Here we compare 19 crystals of space group P-3m1 that contain ruthenium in terms of their density and volume per atom. The values were computed with PBE, using the unnamed code.

```
crystal   density (g/cm³)  volume per atom (Å³)
RuSi6                 3.3                 19.42
Cs2Zr2Ru              4.3                 42.00
Ru2C5                 4.8                 12.93
Ca2RuO3               5.2                 12.30
Ti2RuC3               6.4                 10.07
Al3Co2Ru              6.7                 12.30
Al3CoRu2              7.3                 12.97
Ru2C3                 8.1                  9.72
Cu6Ru                 9.2                 12.40
Ru3B2                 9.5                 11.38
Ru3C2                 9.7                 11.21
Ru3N2                 9.9                 11.13
AlRu4                10.3                 13.88
Ru3Mo2               11.3                 14.61
Ru2Mo                11.4                 14.52
IrRu2                15.5                 14.07
Ir3Ru2               18.1                 14.27
Ir2Ru                18.8                 14.32
Ir5Ru                20.4                 14.38
```

The density does not follow the volume per atom in any recognisable way across this set. The density of a crystal follows directly from two numbers: the mean atomic mass and the volume per atom. Dividing the first, in u, by the second, in Å³, and multiplying by 1.6605 gives g/cm³. Of the crystals in the table, Cs2Zr2Ru has the largest volume per atom, at 42.00 Å³, and Ru2C3 the smallest, at 9.72 Å³.